## Computed lattice parameter a and formation energy for crystals of space group P-3m1 that contain nitrogen

For 6 crystals of space group P-3m1 that contain nitrogen, the lattice parameter a and formation energy were calculated with PBEsol using the unnamed code, and the results are given in the table. The mean atomic mass listed in the table is obtained from the formula alone, not from the calculations.

\begin{tabular}{lrrr}
\hline
crystal & a (Å) & mean atomic mass (u) & formation energy (eV/atom) \\
\hline
Hf8Mo4CN3 & 3.11 & 116.61 & -0.652 \\
Zr8Mo4CN3 & 3.14 & 72.98 & -0.604 \\
TaMo2N3 & 2.86 & 69.15 & -0.766 \\
GaInN2 & 3.58 & 53.14 & -0.022 \\
Ti8Mo4CN3 & 2.90 & 51.30 & -0.806 \\
InAlN2 & 3.56 & 42.45 & -0.476 \\
\hline
\end{tabular}

In most cases, the formation energy is higher where the lattice parameter a is larger. An exception to this tendency is provided by Ti8Mo4CN3 and TaMo2N3: Ti8Mo4CN3 has the larger lattice parameter a of the two (2.90 Å against 2.86 Å), yet its formation energy (-0.806 eV/atom) is lower than that of TaMo2N3 (-0.766 eV/atom). The formation energy of GaInN2 is -0.022 eV/atom, that of InAlN2 is -0.476 eV/atom, although their lattice parameters a are close, at 3.58 Å and 3.56 Å. No steady rise or fall in the lattice parameter a is observed when a single element is replaced by its heavier group homologues (Ti8Mo4CN3 2.90 Å, Zr8Mo4CN3 3.14 Å, Hf8Mo4CN3 3.11 Å).